## Computed minimum direct gaps for crystals that contain zinc

This entry records the minimum direct gaps of 11 crystals that contain zinc. The values came from PBEsol calculations run in FLEUR MaX-R8.1. The calculations started from structures already relaxed with PBE. Mean atomic mass was not a result of the runs. It was worked out from each formula.

```
crystal       structure  minimum direct gap (eV)  mean atomic mass (u)
MgZnAl4O8         F-43m                      4.2                  23.3
MgZnCl4            Cmmm                      3.2                  38.6
Mg3ZnO4            R-3m                      3.1                  25.3
ZnS         zinc blende                      1.9                  48.7
MgZnO2           Pmn2_1                      1.7                  30.4
MgZnO2              R3m                      1.5                  30.4
MgZn3Se2S2         P3m1                      1.5                  55.3
ZnGeN2           P2_1/c                      1.4                  41.5
ZnCdSnO4           Pmma                      0.4                  51.5
ZnHgS2              R3m                      0.2                  82.5
Zn2TeS              R3m                      0.2                  72.6
```

The table showed a tendency for the minimum direct gap to be smaller in crystals whose mean atomic mass was higher. One case ran the other way: ZnS, with the higher mean atomic mass (48.7 u against 30.4 u for MgZnO2 (R3m)), had a minimum direct gap of 1.9 eV, larger than the 1.5 eV of MgZnO2 (R3m).